Table of volume per atom and density for crystals that contain silicon

Table lists 7 crystals that contain silicon with volume per atom and density, calculated with HSE12s in VASP. The mean atomic mass needs no calculation and is given from the formula.

\begin{tabular}{lrrrr}
\hline
crystal & structure & mean atomic mass (u) & volume per atom (Å³) & density (g/cm³) \\
\hline
Ca6SiGeO2 & Fm-3m & 37 & 20.92 & 2.96 \\
Ca3SiO & Pm-3m & 33 & 20.83 & 2.62 \\
TiSi & CsCl type & 38 & 14.67 & 4.30 \\
NbSi2 & I4/mmm & 50 & 14.40 & 5.73 \\
TiSi2 & I4/mmm & 35 & 13.87 & 4.15 \\
WSi2 & I4/mmm & 80 & 13.22 & 10.05 \\
CoSi & CsCl type & 44 & 10.50 & 6.88 \\
\hline
\end{tabular}

In most rows a larger volume per atom goes with a lower density. Counterexample: volume per atom of Ca6SiGeO2 is larger than that of Ca3SiO (20.92 Å³, 20.83 Å³), yet the density of Ca6SiGeO2 is higher (2.96 g/cm³, 2.62 g/cm³). The mean atomic mass of Ca6SiGeO2 is 37 u, that of Ca3SiO is 33 u. This is why Ca6SiGeO2 ends up denser than Ca3SiO despite its larger volume per atom. Range of volume per atom: from 10.50 Å³ for CoSi to 20.92 Å³ for Ca6SiGeO2.